### Calculated maximum gap near the Fermi level and maximum atomic spin moment of point defects in crystals that contain nitrogen

The following table summarizes the maximum gap near the Fermi level and maximum atomic spin moment of 16 point defects in crystals that contain nitrogen, as calculated with VASP at the LDA level. The structures used here were obtained from a preceding relaxation with PBE.

| crystal | crystal structure | defect | max. gap near the Fermi level (eV) | max. spin moment of an atom (μB) |
|---|---|---|---|---|
| Sc2AlN3 | P-3m1 | Sc vacancy (site 3 of 3), cell of 47 atoms | 0.62 | 0.080 |
| Ti2N2O | Cmc2_1 | N interstitial, cell of 31 atoms | 0.67 | 0.206 |
| Ge5SnN8 | Pm | Ge vacancy (site 1 of 5), cell of 27 atoms | 0.70 | 0.668 |
| NaYZnN2 | I4mm | Au-doped, cell of 25 atoms | 0.75 | 0.259 |
| InAlN2 | Pmn2_1 | In vacancy, cell of 31 atoms | 0.80 | 0.398 |
| Hf5SiN8 | F-43m | Hf vacancy (4-fold site), cell of 27 atoms | 1.10 | 0.173 |
| Si5GeN8 | R-3m | Si vacancy (6-fold site), cell of 27 atoms | 1.59 | 0.002 |
| Si3Ge3N8 | R3 | Si vacancy, cell of 27 atoms | 1.99 | 0.474 |
| Ge2SiN4 | R3m | Si vacancy (4-fold site), cell of 27 atoms | 2.06 | 0.102 |
| Mg2SiGeN4 | Pc | C-doped, cell of 32 atoms | 2.53 | 0.313 |
| Si2GeN4 | Pm | Si vacancy (site 4 of 4), cell of 27 atoms | 2.57 | 0.316 |
| Al5GaN6 | Cm | H interstitial, cell of 37 atoms | 2.66 | 0.237 |
| BN | I-4m2 | N vacancy, −2% biaxial strain in the (001) plane, cell of 31 atoms | 2.98 | 0.109 |
| Si3N4 | I-43d | Si vacancy, cell of 27 atoms | 3.34 | 0.427 |
| AlN | wurtzite | C-doped, cell of 48 atoms | 3.42 | 0.268 |
| AlB2N3 | Cmc2_1 | Al vacancy, cell of 47 atoms | 3.92 | 0.326 |

No consistent trend linking the maximum gap near the Fermi level to the maximum atomic spin moment can be identified from the values listed. The largest maximum atomic spin moment in the table is found for the Ge vacancy in Ge5SnN8 (0.668 μB), and the smallest for the Si vacancy in Si5GeN8 (0.002 μB).